Listed below are the work function and surface energy of 11 films with (10-10) faces that contain nitrogen. None of the values is taken from experiment: each was calculated with r2SCAN, with the unnamed plane-wave code used for the runs.

| crystal | crystal structure | film | work function (eV) | surface energy (J/m²) |
|---|---|---|---|---|
| CdCN2(10-10) | R-3m | 4.1 Å | 5.4 | 1.035 |
| WN(10-10) | wurtzite | 9.9 Å | 4.9 | 1.159 |
| ZrTa2N3(10-10) | P-62m | 4.6 Å | 4.8 | 3.200 |
| MoN(10-10) | P6_3/mmc | 12.4 Å | 4.8 | 2.225 |
| VMoN2(10-10) | P-3m1 | 7.2 Å | 4.4 | 2.359 |
| WMoN2(10-10) | P-3m1 | 9.8 Å | 4.3 | 2.019 |
| TaNb2N3(10-10) | R32 | 8.9 Å | 4.2 | 3.291 |
| HfN(10-10) | NiAs type | 10.8 Å | 3.9 | 2.221 |
| Nb2N3(10-10) | P-3m1 | 7.8 Å | 3.7 | 2.102 |
| ZrN(10-10) | NiAs type | 11.1 Å | 3.6 | 2.206 |
| MgSc2N(10-10) | P6_3/mmc | 11.1 Å | 3.1 | 1.470 |

At one end of the range lies CdCN2(10-10), whose work function of 5.4 eV is the largest in the table. At the other end lies MgSc2N(10-10), with 3.1 eV. No clear relation between the work function and the surface energy can be seen in this table.